# Crystals of space group Pmma: formation energy, maximum zone-centre phonon frequency without LO shift and mean nearest-neighbour distance

The table lists the formation energy, maximum zone-centre phonon frequency without LO shift and mean nearest-neighbour distance of 10 crystals of space group Pmma, which we calculate with SevenNet-0 in SevenNet 0.13.0.

| crystal | formation energy (eV/atom) | max. phonon at Γ, no LO shift (cm⁻¹) | mean nearest-neighbour distance (Å) |
|---|---|---|---|
| LuScAl2O6 | −3.285 | 763.7 | 1.944 |
| HfTaSi4 | −0.506 | 390.0 | 2.560 |
| CuAu3Sn4 | −0.141 | 148.4 | 2.800 |
| LaHfNO2 | −2.786 | 822.5 | 2.155 |
| LaZrNO2 | −2.624 | 847.3 | 2.163 |
| SnSiO4 | −1.995 | 1097.6 | 1.717 |
| ZrTaSi4 | −0.537 | 419.7 | 2.565 |
| CuAuSn2 | −0.102 | 164.2 | 2.709 |
| TaNbSi4 | −0.480 | 348.1 | 2.541 |
| ZnCdSnO4 | −1.448 | 631.7 | 2.061 |

The table places CuAuSn2 at the top in formation energy, with −0.102 eV/atom, and LuScAl2O6 at the bottom, with −3.285 eV/atom. Where the formation energy is higher, the maximum zone-centre phonon frequency without LO shift is usually lower.

An exception is SnSiO4, whose formation energy of −1.995 eV/atom is higher than that of LuScAl2O6 (−3.285 eV/atom), while its maximum zone-centre phonon frequency without LO shift, 1097.6 cm⁻¹, is higher than that of LuScAl2O6, 763.7 cm⁻¹. Averaged over the 5 crystals that contain oxygen, the formation energy comes to −2.428 eV/atom, against −0.353 eV/atom for the rest.